Calculations with PET-OMAD-S in UPET 0.3.1 provide the density and volume per atom of the 15 crystals of four elements gathered in the table below. The mean atomic mass in the table is not a result of the calculations but follows directly from the chemical formula.

\begin{tabular}{lrrrr}
\hline
crystal & structure & density (g/cm³) & mean atomic mass (u) & volume per atom (Å³) \\
\hline
NaCo2AgO4 & C2/m & 6.6 & 39 & 9.861 \\
TaNb3C2N2 & Pmm2 & 9.7 & 64 & 10.967 \\
YAlInN3 & P3m1 & 6.5 & 45 & 11.694 \\
V2BiSbO8 & P422 & 6.4 & 47 & 12.120 \\
Ti2SnPb3O9 & P4mm & 8.4 & 65 & 12.921 \\
Ti3VSi2Ge2 & Pmmm & 5.7 & 49 & 14.466 \\
LiTi4CuS8 & F-43m & 3.5 & 37 & 17.479 \\
Si2Ge2SnC & Cm & 4.9 & 55 & 18.599 \\
Al2GaIn2P5 & Cm & 3.8 & 51 & 22.220 \\
Al3InAs2P2 & Pmm2 & 3.7 & 51 & 22.802 \\
BaSrLi2P2 & Imm2 & 3.6 & 50 & 23.230 \\
GaIn3Sb2P2 & Cmm2 & 5.3 & 90 & 28.232 \\
Cd4TeSe2S & Pmm2 & 5.6 & 96 & 28.666 \\
K10Au2As3P & P3m1 & 3.3 & 65 & 33.097 \\
SrPbAsI & Pmm2 & 4.6 & 124 & 45.272 \\
\hline
\end{tabular}

- Among these crystals the volume per atom is largest for SrPbAsI, at 45.272 Å³, and smallest for NaCo2AgO4, at 9.861 Å³.
- A tendency can be seen between the two properties, in that a higher density usually comes with a smaller volume per atom.
- The tendency does not hold everywhere. Compared with LiTi4CuS8, Cd4TeSe2S has the higher density (5.6 g/cm³ against 3.5 g/cm³) but a volume per atom that is larger, 28.666 Å³ against 17.479 Å³.
- The comparison between Cd4TeSe2S and LiTi4CuS8 shows that a larger volume per atom does not by itself mean a lower density. The atoms of Cd4TeSe2S have a mean mass of 96 u, those of LiTi4CuS8 only 37 u, and since density is mean atomic mass divided by volume per atom, this heavier mass makes Cd4TeSe2S the denser of the two.
- With respect to density, Ti3VSi2Ge2 and Cd4TeSe2S are almost alike, at 5.7 g/cm³ and 5.6 g/cm³, yet the volume per atom is 14.466 Å³ for the one and 28.666 Å³ for the other.
- The 3 crystals that contain arsenic have a mean volume per atom of 33.724 Å³, whereas the others average 17.538 Å³.

A calculation of this kind cannot decide whether a crystal can be made, and some of the crystals here exist only on paper.